**Data for crystals that contain zirconium: volume per atom and density**

This table contains calculated volume per atom and density for 11 crystals that contain zirconium. Method: PBEsol. Code: SIESTA. Mean atomic masses are derived from the formulas, not from the calculations.

| crystal | volume per atom (Å³) | density (g/cm³) | mean atomic mass (u) |
|---|---|---|---|
| ZrTiSi4 (P-1) | 15.27 | 4.56 | 41.91 |
| ZrTiNbN3 (Imm2) | 10.63 | 7.14 | 45.67 |
| ZrTe (WC type) | 23.74 | 7.65 | 109.41 |
| Zr3HfSe8 (Cmmm) | 22.98 | 6.53 | 90.33 |
| ZrPt2SnS8 (C2/m) | 20.90 | 5.67 | 71.38 |
| Zr3HfO8 (Cm) | 14.65 | 5.48 | 48.35 |
| Zr3S (P6_322) | 21.14 | 6.00 | 76.43 |
| BaSrZrRuO6 (Pmmm) | 13.24 | 6.44 | 51.32 |
| Zr3TiO8 (I-42m) | 10.95 | 5.68 | 37.46 |
| ZrAgGe2 (P4/nmm) | 17.73 | 8.06 | 86.09 |
| ZrO2 (C2/m) | 14.77 | 4.62 | 41.07 |

The volume per atom ranges from 10.63 Å³ for ZrTiNbN3 to 23.74 Å³ for ZrTe. Crystals with a larger volume per atom tend to have a higher mean atomic mass. Counter to this, ZrTiSi4 combines a larger volume per atom than BaSrZrRuO6 (15.27 Å³ against 13.24 Å³) with a lower mean atomic mass (41.91 u against 51.32 u). A further exception is ZrO2. Its volume per atom of 14.77 Å³ is larger than the 10.63 Å³ of ZrTiNbN3, yet its mean atomic mass of 41.07 u is lower than the 45.67 u of ZrTiNbN3. The 3 crystals that contain titanium have a mean volume per atom of 12.28 Å³, the remaining ones 18.64 Å³.